The volume per atom, elastic constant C44 and longitudinal speed of sound of 10 crystals that contain nitrogen were calculated with PET-OMat-S, using UPET, and are given in the table.

```
crystal           volume per atom (Å³)  C44 (GPa)  longitudinal speed of sound (km/s)
TiNbN (P3m1)                     13.17         63                                6.96
Zr3Si3N8 (R3)                    12.05         81                                7.28
TaVN2 (P-6m2)                     9.84        190                                7.52
AlIn2P2N (P3m1)                  20.97         31                                5.33
Cu3N (ReO3 type)                 13.84         18                                5.33
Ta2W3CN4 (P3m1)                  10.68        153                                6.24
RhRu3N (Pm-3m)                   12.70        129                                6.54
Ti3Mo2C2N3 (R3m)                 10.01        154                                8.20
HfVCN (R3m)                      10.55        146                                6.63
Nb3CN (R3m)                      12.99         84                                6.84
```

The volume per atom of AlIn2P2N, 20.97 Å³, is the largest in the table. That of TaVN2, 9.84 Å³, is the smallest. On the whole, elastic constant C44 runs against volume per atom: the larger the volume per atom, the lower the elastic constant C44, with exceptions. AlIn2P2N and Cu3N go against this: AlIn2P2N has the larger volume per atom (20.97 Å³ against 13.84 Å³) but the higher elastic constant C44 (31 GPa against 18 GPa).